Calculations with PBE in SIESTA supply the formation energy and maximum atomic spin moment of 12 crystals of three elements, which the following table sets side by side. We take the mean atomic mass straight from each formula rather than from the calculations.

```
crystal   structure  formation energy (eV/atom)  max. spin moment of an atom (μB)  mean atomic mass (u)
Mn3Co3S8       R-3m                     -0.5604                              2.88                  42.7
CaCrCl5        C2/c                     -1.8258                              2.81                  38.5
AlFe3Co4      Im-3m                     -0.2103                              2.77                  53.8
MnFe4Co3       Cmmm                     -0.0264                              2.71                  56.9
CoSnO3          R-3                     -1.1337                              2.59                  45.1
LiMnAs       P4/nmm                     -0.4449                              1.92                  45.6
Co3CuAg2       P3m1                      0.2909                              1.73                  76.0
Co2NiCu       P-6m2                      0.0734                              1.70                  60.0
FeCoB2         Amm2                     -0.3766                              1.11                  34.1
Zr11VO24       Pmm2                     -3.3674                              0.95                  40.0
TiAlO3          R3c                     -2.8508                              0.90                  24.6
SrIrO3         Cmcm                     -1.7161                              0.23                  65.6
```

Between Zr11VO24, at -3.3674 eV/atom, and Co3CuAg2, at 0.2909 eV/atom, lie the formation energies of all the other crystals. Crystals with a higher mean atomic mass mostly have a higher formation energy as well. With a mean atomic mass of 65.6 u, SrIrO3 outranks FeCoB2 at 34.1 u. Its formation energy, however, comes out lower: -1.7161 eV/atom for SrIrO3 against -0.3766 eV/atom for FeCoB2.